### Calculated Poisson's ratio, volume per atom, refractive index and transverse speed of sound of crystals of space group P-1

Below, 7 crystals of space group P-1 are listed together with their Poisson's ratio, volume per atom, refractive index and transverse speed of sound, which were obtained from PBEsol calculations in VASP.

| crystal | Poisson's ratio | volume per atom (Å³) | long-wavelength refractive index | transverse speed of sound (km/s) |
|---|---|---|---|---|
| SrCaMg2O8 | 0.345 | 11.463 | 1.82 | 3.21 |
| ScTaO4 | 0.280 | 10.819 | 2.34 | 3.61 |
| CsKTl2O2 | 0.272 | 25.691 | 2.27 | 1.28 |
| ZrSi2GeO8 | 0.265 | 9.354 | 2.09 | 5.18 |
| HfSi2GeO8 | 0.260 | 9.283 | 2.05 | 4.74 |
| Si2GeSnO8 | 0.250 | 9.233 | 2.00 | 5.11 |
| TiSi2GeO8 | 0.249 | 8.851 | 2.19 | 5.71 |

A tendency is seen for the volume per atom to rise with the Poisson's ratio: a higher Poisson's ratio mostly goes with a larger volume per atom. Against the trend, a higher Poisson's ratio is found for SrCaMg2O8 than for CsKTl2O2 (0.345 and 0.272), whereas the volume per atom of SrCaMg2O8 is smaller: 11.463 Å³, compared with 25.691 Å³. Of all entries, CsKTl2O2 has the largest volume per atom, at 25.691 Å³, while TiSi2GeO8 has the smallest, at 8.851 Å³.

Whether every one of these crystals can be made cannot be determined from such calculations. Some are known only on paper.